Crystals of three elements compared by net spin moments per atom

Using PBEsol in the unnamed plane-wave code, we computed the net spin moments per atom of 10 crystals of three elements. The table summarizes what came out. Do not count the mean atomic mass among the computed results. It is fixed by the formula.

```
crystal      structure  net moment per atom (μB)  mean atomic mass (u)
Li2NiCl4          Cmmm                     0.286                 30.62
VInO3             Pnma                     0.391                 42.75
FeCo3Si2            Cm                     0.649                 48.14
NbRu2N3         I4/mmm                     0.121                 56.18
In2FeS4         spinel                     0.571                 59.10
ZrVSe4              Pc                     0.171                 76.34
CoNi2Pd2           R3m                     0.755                 77.83
MnRhSb    half-Heusler                     1.075                 93.20
MnPd2Sb        Heusler                     1.064                 97.38
FeCuPt2         P4/mmm                     0.995                127.39
```

Of the crystals listed, MnRhSb has the largest net spin moment per atom (1.075 μB) and NbRu2N3 has the smallest net spin moment per atom (0.121 μB). In most rows, a larger net spin moment per atom is paired with a higher mean atomic mass. Treat this as a tendency, not a rule. FeCo3Si2 and ZrVSe4 go against this tendency. The net spin moment per atom of FeCo3Si2 (0.649 μB) is larger than that of ZrVSe4 (0.171 μB), yet its mean atomic mass (48.14 u) is lower than the mean atomic mass of ZrVSe4 (76.34 u).